### Films with (111) faces and their calculated mean nearest-neighbour distance and surface energy

The mean nearest-neighbour distance and surface energy of the 11 films with (111) faces in the following table are calculated values, obtained with MEAM as implemented in LAMMPS 22 Jul 2025.

| crystal | crystal structure | film | mean nearest-neighbour distance (Å) | surface energy (J/m²) |
|---|---|---|---|---|
| Ag(111) | fcc | 12.0 Å | 2.8456 | 0.8 |
| Ir(111) | fcc | 13.3 Å | 2.7152 | 2.8 |
| AlPt3(111) | Cu3Au type | 8.9 Å | 2.6961 | 1.8 |
| Mo(111) | bcc | 5.4 Å | 2.6932 | 3.0 |
| Fe3Pt(111) | Cu3Au type | 8.5 Å | 2.5703 | 2.3 |
| Al2Pt(111) | antifluorite | 13.6 Å | 2.5519 | 0.6 |
| Ni3Pt(111) | Cu3Au type | 4.2 Å | 2.5041 | 1.6 |
| MnNi3(111) | Cu3Au type | 4.1 Å | 2.4661 | 1.6 |
| Cu3Pd(111) | Cu3Au type | 4.2 Å | 2.4606 | 1.3 |
| Fe(111) | bcc | 4.1 Å | 2.3700 | 2.6 |
| Co(111) | Fd-3m | 5.6 Å | 2.3393 | 1.9 |

At one end of the range stands Ag(111), whose mean nearest-neighbour distance of 2.8456 Å is the largest in the table, and at the other end Co(111), with 2.3393 Å. The values give no clear sign that the surface energy depends on the mean nearest-neighbour distance here.